Calculations with PBEsol, performed in VASP, provide the volume per atom, formation energy and density of 13 crystals that contain zinc, which are shown in the table. The mean atomic mass is derived from the composition given by the formula, not from any calculation.

| crystal | volume per atom (Å³) | formation energy (eV/atom) | mean atomic mass (u) | density (g/cm³) |
|---|---|---|---|---|
| Zn2SiSnBi4 (I-4) | 32.127 | 0.1821 | 139.2 | 7.2 |
| ZnIr2B2 (I4/mmm) | 11.014 | -0.3227 | 94.3 | 14.2 |
| MnZnCdSe3 (Imm2) | 24.941 | -0.4735 | 78.3 | 5.2 |
| MgZn3O4 (I-42m) | 11.842 | -1.7892 | 35.6 | 5.0 |
| Mg2Zn3O5 (R3m) | 11.870 | -1.9651 | 32.5 | 4.5 |
| ZnPb2N2 (I4/mmm) | 17.853 | 0.5042 | 101.6 | 9.4 |
| MgZn5O6 (Cm) | 11.857 | -1.6949 | 37.3 | 5.2 |
| MgZn3Si4N8 (P1) | 10.372 | -1.0302 | 27.8 | 4.5 |
| ZnCd2O3 (C2/m) | 11.961 | -1.1405 | 56.4 | 7.8 |
| Zn4CdS5 (P3m1) | 20.277 | -0.7547 | 53.4 | 4.4 |
| Zn3MoN4 (Pmn2_1) | 11.999 | -0.3008 | 43.5 | 6.0 |
| Zn2CdP2 (P-42m) | 19.507 | 0.0872 | 61.0 | 5.2 |
| Lu2Zn17 (R-3m) | 14.992 | -0.2176 | 76.9 | 8.5 |

In general, the mean atomic mass is higher where the density is higher, with some exceptions. A case that does not fit is that of MgZn3O4 and Zn4CdS5. The density is 5.0 g/cm³ for MgZn3O4 and 4.4 g/cm³ for Zn4CdS5, and the mean atomic mass is 35.6 u and 53.4 u, so the crystal with the higher density here has the lower mean atomic mass. Although its atoms are heavier, Zn4CdS5 is the less dense of the two because they take up more room, with a volume per atom of 20.277 Å³ compared with 11.842 Å³ for MgZn3O4. Among the crystals in the table, ZnIr2B2 has the highest density, at 14.2 g/cm³, and Zn4CdS5 the lowest, at 4.4 g/cm³. Averaged over the 4 crystals that contain magnesium, the density is 4.8 g/cm³. For the remaining crystals the mean is 7.5 g/cm³.

A calculation of this kind does not reveal whether a crystal can be made. Some of the crystals considered here exist only on paper.